Listed below are 8 films with (010) faces that contain silicon together with their density of states near the Fermi level and work function, as calculated in VASP at the r2SCAN+rVV10 level. The crystal structures had been relaxed beforehand with a different method, PBE.

```
crystal,crystal structure,film,DOS within 0.2 eV of the Fermi level (states/eV per atom),work function (eV)
TiIrSi2(010),Pmc2_1,9.3 Å,0.6,4.8
VW3Si8(010),Immm,7.9 Å,0.6,4.6
W3Si5Ge(010),Fmm2,6.9 Å,0.6,4.4
NbWSi4(010),Cmmm,12.1 Å,0.4,4.4
PtSi(010),Pnma,7.3 Å,0.4,5.0
WSiGe(010),Cmcm,12.1 Å,0.4,4.5
ZrTiSi4(010),P2_1/m,7.3 Å,0.4,4.5
PtW2Si2Ge(010),–,"8 Å, Pt at the surface",0.7,4.8
```

The work function and the density of states near the Fermi level show no obvious connection across these crystals. If we separate out the 5 crystals that contain tungsten, their mean work function comes to 4.5 eV, compared with 4.8 eV for the rest.